## Results of a calculation of mean nearest-neighbour distance and minimum direct gap for sheets that contain tellurium

We calculated the mean nearest-neighbour distance and minimum direct gap of 7 sheets that contain tellurium with r2SCAN+D4 as implemented in the unnamed code, and the table that follows reports the values obtained.

```
crystal                        form  mean nearest-neighbour distance (Å)  minimum direct gap (eV)
In2TeSe                single layer                               2.7422                     1.59
Sb2Te3                     2 layers                               3.0299                     0.65
Bi2Te3                     3 layers                               3.0990                     0.76
In6Te2Se3S                 2 layers                               2.6436                     1.47
Ga4TeSeS2              single layer                               2.3919                     1.97
In4TeSeS2              single layer                               2.5838                     1.83
GaInTe2     turned 180°, Te over Te                               2.6848                     1.50
```

The mean nearest-neighbour distance and the minimum direct gap broadly move in opposite directions, so that crystals whose mean nearest-neighbour distance is larger usually have a smaller minimum direct gap. One pair that departs from this trend is In2TeSe and In6Te2Se3S. Although the mean nearest-neighbour distance of In2TeSe is larger (2.7422 Å compared with 2.6436 Å), its minimum direct gap of 1.59 eV is larger than the 1.47 eV found for In6Te2Se3S. The calculated mean nearest-neighbour distance reaches its largest value for Bi2Te3, namely 3.0990 Å, and its smallest for Ga4TeSeS2, namely 2.3919 Å.